This table covers 8 crystals of space group P3m1 and gives mean nearest-neighbour distance and Poisson's ratio for each. The values come from PET-MAD-S 1.6 calculations run in UPET.

| crystal | mean nearest-neighbour distance (Å) | Poisson's ratio |
|---|---|---|
| Cd2HgTe2S | 2.700 | 0.357 |
| AlInP2 | 2.415 | 0.283 |
| Ta3NbC2 | 2.192 | 0.306 |
| MoSiC2 | 1.925 | 0.330 |
| TaSi3C4 | 1.917 | 0.238 |
| Si4GeC5 | 1.895 | 0.172 |
| B3AsPN | 1.792 | 0.270 |
| InB3N4 | 1.603 | 0.263 |

Crystals with a larger mean nearest-neighbour distance tend to have a higher Poisson's ratio. One exception is AlInP2. Its mean nearest-neighbour distance is larger than that of MoSiC2, 2.415 Å against 1.925 Å. Yet its Poisson's ratio is lower, 0.283 against 0.330. The Poisson's ratio of Cd2HgTe2S is the highest here, at 0.357. That of Si4GeC5 is the lowest, at 0.172.